## Films with (010) faces, mean nearest-neighbour distance and surface energy

Table of mean nearest-neighbour distance and surface energy for 13 films with (010) faces. The calculations were done in UPET with PET-OMAD-S.

| crystal | crystal structure | film | mean nearest-neighbour distance (Å) | surface energy (J/m²) |
|---|---|---|---|---|
| Ge2SiN4(010) | P2_1/m | 7.6 Å | 1.739 | 2.30 |
| Ge3Sn3Te3SeS2(010) | Cm | 18.6 Å | 2.668 | 0.36 |
| Al3Ga2Sb2As3(010) | Cm | 6.3 Å | 2.489 | 0.64 |
| Pd5PtGe3(010) | Amm2 | 5.8 Å | 2.470 | 1.48 |
| GaIn2P3(010) | Imm2 | 18.2 Å | 2.425 | 0.74 |
| TiNb2N3(010) | Cmcm | 22.9 Å | 2.141 | 2.02 |
| AuPdSn8(010) | C222 | 11.8 Å | 2.766 | 0.39 |
| CsGaSe3(010) | P2_1/c | 6.4 Å | 2.619 | 0.10 |
| Zr2HfCN2(010) | Imm2 | 9.2 Å | 2.214 | 1.55 |
| Mo2Si3Ge(010) | Amm2 | 6.8 Å | 2.561 | 2.04 |
| InCd3(010) | Immm | 5.5 Å | 2.937 | 0.37 |
| Zn4SeS3(010) | Cm | 9.6 Å | 2.294 | 0.41 |
| HfNi(010) | Cmcm | 9.7 Å | 2.583 | 1.61 |

On the whole, crystals with a larger mean nearest-neighbour distance have a lower surface energy, though not every pair follows this. Compare HfNi(010) with Zn4SeS3(010): mean nearest-neighbour distance is 2.583 Å and 2.294 Å, surface energy is 1.61 J/m² and 0.41 J/m². So HfNi(010) has the larger mean nearest-neighbour distance but the higher surface energy. The mean nearest-neighbour distance of CsGaSe3(010) (2.619 Å) is almost that of HfNi(010) (2.583 Å), while the surface energy is 0.10 J/m² for CsGaSe3(010) and 1.61 J/m² for HfNi(010).